### Electron affinity, ionisation energy and minimum direct gap for a set of films with (110) faces

For 7 films with (110) faces, the electron affinity, ionisation energy and minimum direct gap were calculated with PBE0, using the unnamed plane-wave code, and the results are collected in the following table. Before the values were computed, the structures were relaxed with PBEsol.

| crystal | crystal structure | film | electron affinity (eV) | ionisation energy (eV) | minimum direct gap (eV) |
|---|---|---|---|---|---|
| SiGeO4(110) | I4_1md | 4.3 Å | 4.572 | 10.34 | 5.8 |
| InAs(110) | zinc blende | 6.5 Å | 4.038 | 5.57 | 2.1 |
| ScNiSb(110) | half-Heusler | 19.2 Å | 3.235 | 4.26 | 1.2 |
| ScInN2(110) | P4/mmm | 4.5 Å | 3.001 | 4.44 | 2.2 |
| Si2N2O(110) | Cmc2_1 | 14.1 Å | 2.046 | 8.03 | 6.2 |
| MgF2(110) | rutile | 9.8 Å | 1.938 | 10.77 | 8.8 |
| ScAlN2(110) | P4/mmm | 17.2 Å | 1.610 | 4.50 | 2.9 |

Crystals with a larger minimum direct gap are generally found to have a higher ionisation energy as well, although the trend is not followed in every case. If ScInN2(110) is compared with InAs(110), the tendency is seen to be reversed. The minimum direct gap of ScInN2(110) (2.2 eV) is larger than that of InAs(110) (2.1 eV), whereas its ionisation energy (4.44 eV) is lower than that of InAs(110) (5.57 eV).

Of the crystals listed, MgF2(110) has the largest minimum direct gap (8.8 eV), while ScNiSb(110) has the smallest minimum direct gap (1.2 eV). For the 3 crystals that contain scandium, the minimum direct gap averages 2.1 eV. The remaining crystals average 5.7 eV.